### The band gap and effective electron mass of crystals of four elements, as calculated

Listed below are 18 crystals of four elements with their band gap and effective electron mass. All values were calculated with revPBE in SIESTA. The crystal structures had been relaxed with PBEsol before these calculations were made.

```
crystal,band gap (eV),electron mass (mₑ)
Y2Sc2AlN5 (Cm),0.5,0.28
TiSnPb2O6 (Amm2),2.3,0.38
Zn3AlInO6 (R3m),0.6,0.19
SrLi2Nb2O7 (I4/mmm),1.5,0.41
LaLu2AlO6 (I4/m),2.1,0.35
LaY2H6F3 (R-3m),1.8,0.31
Sc2AgAuO4 (P-6m2),1.7,0.66
La2YH6F3 (R-3m),2.2,0.45
ScZnAlO4 (R3m),3.6,0.42
KAl2TlF8 (Cmmm),5.3,0.77
Si6GeCO16 (P-4),5.8,3.14
SrLi2Ta2O7 (I4/mmm),2.2,0.42
YGa4InN6 (Cm),1.4,0.15
YScGaN3 (P3m1),0.8,0.36
BaSrTi2O6 (P4mm),1.8,0.59
BaAl2SnO6 (I-42m),0.9,0.26
Sc2AlIn2N5 (R3m),1.0,0.42
YSc4In3N8 (Pm),1.2,0.40
```

The band gap ranges from 0.5 eV for Y2Sc2AlN5 to 5.8 eV for Si6GeCO16. A tendency can be seen for the band gap to be larger where the effective electron mass is larger. This does not hold for Sc2AgAuO4 and TiSnPb2O6. The effective electron mass of Sc2AgAuO4 is larger (0.66 mₑ against 0.38 mₑ), but its band gap is smaller, at 1.7 eV against 2.3 eV. A mean band gap of 1.0 eV is found for the 5 crystals that contain nitrogen, compared with 2.4 eV for the rest.

It should be kept in mind that these calculations do not establish whether every crystal listed can be made. Some are known only on paper.